Crystals of four elements and their calculated shear modulus, mean nearest-neighbour distance and bulk modulus

Listed below are the calculated shear modulus, mean nearest-neighbour distance and bulk modulus of 10 crystals of four elements. The calculations were done with PBEsol in VASP 6.6.1.

```
crystal             shear modulus (GPa)  mean nearest-neighbour distance (Å)  bulk modulus (GPa)
Hg3TeSeS (Imm2)                   13.58                                2.646                  50
ZnIn2SeS3 (Cm)                    21.95                                2.395                  42
InCdPS (R3m)                      25.00                                2.523                  64
GaIn4As4P (R3m)                   28.45                                2.548                  59
Al2InSbP2 (I-4m2)                 34.78                                2.472                  67
Li2Al2SiGe (P-4m2)                52.34                                2.558                  63
CsKBi2O6 (Fm-3m)                  69.30                                2.315                  97
Mg2SiGeO6 (Cc)                    71.61                                1.752                 115
SiGe2SnO8 (Immm)                 117.27                                1.851                 223
AlGaB2N4 (P3m1)                  139.82                                1.674                 249
```

Looking down the table, one sees that the bulk modulus mostly runs opposite to the mean nearest-neighbour distance: crystals with a larger mean nearest-neighbour distance usually have a lower bulk modulus. The trend does not hold for Li2Al2SiGe and ZnIn2SeS3. Although Li2Al2SiGe has the larger mean nearest-neighbour distance of the two (2.558 Å against 2.395 Å), its bulk modulus is higher than that of ZnIn2SeS3 (63 GPa against 42 GPa). At the two ends of the range in mean nearest-neighbour distance are Hg3TeSeS, with 2.646 Å, and AlGaB2N4, with 1.674 Å.